Computed change in volume per atom, distance to the site's neighbours and substitution energy for chlorine-doped crystals

Below are the change in volume per atom, distance to the site's neighbours and substitution energy of 15 chlorine-doped crystals. All values were calculated with r2SCAN in the unnamed code.

| crystal | crystal structure | defect | change in volume (%) | mean distance to neighbours (Å) | substitution energy (eV) |
|---|---|---|---|---|---|
| CdAs2 | I4_122 | Cl-doped, cell of 24 atoms | -1.6 | 3.05 | 0.594 |
| Ca3SiO5 | R3m | Cl-doped, cell of 27 atoms | 5.9 | 2.58 | 5.020 |
| Ti7WC4 | R3m | Cl-doped, cell of 24 atoms | 2.3 | 2.30 | 2.063 |
| Zn3Cd3TeSe5 | P3m1 | Cl-doped, cell of 36 atoms | 2.1 | 2.86 | 1.035 |
| GeNi2O4 | spinel | Cl-doped, cell of 56 atoms | 2.1 | 2.28 | 3.920 |
| PbSe2 | I4/mcm | Cl-doped, cell of 24 atoms | 0.4 | 2.96 | -0.362 |
| TiNbS4 | Cmmm | Cl-doped, cell of 24 atoms | 1.0 | 2.75 | -0.938 |
| La2CuO4 | I4/mmm | Cl-doped, cell of 35 atoms | 2.8 | 2.69 | 1.535 |
| Mo6SnS8 | R-3 | Cl-doped, cell of 30 atoms | 0.5 | 2.47 | -0.451 |
| ZnHgS2 | P3m1 | Cl-doped, cell of 36 atoms | 1.2 | 2.79 | -0.009 |
| NbAlO4 | Pbcn | Cl-doped, cell of 48 atoms | 2.4 | 2.37 | 4.503 |
| Si | Cmcm | Cl-doped, cell of 60 atoms | 0.3 | 2.91 | 2.037 |
| MgSiN2 | Pna2_1 | Cl-doped, cell of 32 atoms | 5.7 | 2.28 | 5.569 |
| Zn2CdS3 | I-4m2 | Cl-doped, cell of 30 atoms | 2.2 | 2.64 | 1.411 |
| NbS | NiAs type | Cl-doped, cell of 36 atoms | 0.9 | 2.73 | 1.707 |

Where the change in volume per atom was larger, the substitution energy was usually higher too. Cl-doped ZnHgS2 and Cl-doped Si went against this. Cl-doped ZnHgS2 had the larger change in volume per atom, 1.2 % against 0.3 %, but its substitution energy, -0.009 eV, was lower than the 2.037 eV of Cl-doped Si. Cl-doped TiNbS4 and Cl-doped CdAs2 likewise departed from the tendency. With 1.0 %, Cl-doped TiNbS4 had a larger change in volume per atom than Cl-doped CdAs2, which had -1.6 %, but the substitution energy of Cl-doped TiNbS4 (-0.938 eV) was lower than that of Cl-doped CdAs2 (0.594 eV). Energies were computed for neutral defects, with the pure elements as the reference for exchanged atoms.